The numbers in this table are calculated, not measured: density, volume per atom and density of states near the Fermi level for 18 crystals of space group Pmm2, from PBEsol runs in GPAW.

\begin{tabular}{lrrr}
\hline
crystal & density (g/cm³) & volume per atom (Å³) & DOS within 0.2 eV of the Fermi level (states/eV per atom) \\
\hline
Ti3Zn & 5.5 & 15.821 & 1.0 \\
TiNbAl2Co4 & 7.1 & 12.592 & 0.9 \\
ScTiCu2 & 6.0 & 15.182 & 0.9 \\
Li2ScTa & 5.3 & 18.645 & 0.8 \\
TiTa2VSi4 & 8.1 & 14.725 & 0.5 \\
Ti2TaWSi4 & 8.0 & 14.868 & 0.5 \\
TiWSiGe & 9.3 & 14.907 & 0.4 \\
Ti2W2Si3Ge & 8.8 & 14.638 & 0.4 \\
NbMoN2 & 8.8 & 10.220 & 0.4 \\
CuAsPI & 6.0 & 20.471 & 0.4 \\
NiAg5Sn2 & 10.1 & 17.155 & 0.3 \\
Cd3Ag3Sn2 & 9.1 & 20.533 & 0.3 \\
Zn5Cd3 & 8.3 & 16.694 & 0.3 \\
Si2SnC & 4.5 & 17.230 & 0.2 \\
MgAlB2C2 & 2.5 & 10.546 & 0.2 \\
GeSn2Pb & 6.5 & 32.999 & 0.1 \\
B4AsN3 & 4.4 & 7.529 & 0.0 \\
Ge7Sn & 5.4 & 24.316 & 0.0 \\
\hline
\end{tabular}

Knowing the volume per atom here doesn't tell you much about the density of states near the Fermi level. For ScTiCu2 and TiWSiGe the volume per atom is close, 15.182 Å³ against 14.907 Å³. The density of states near the Fermi level is not: 0.9 states/eV per atom against 0.4 states/eV per atom.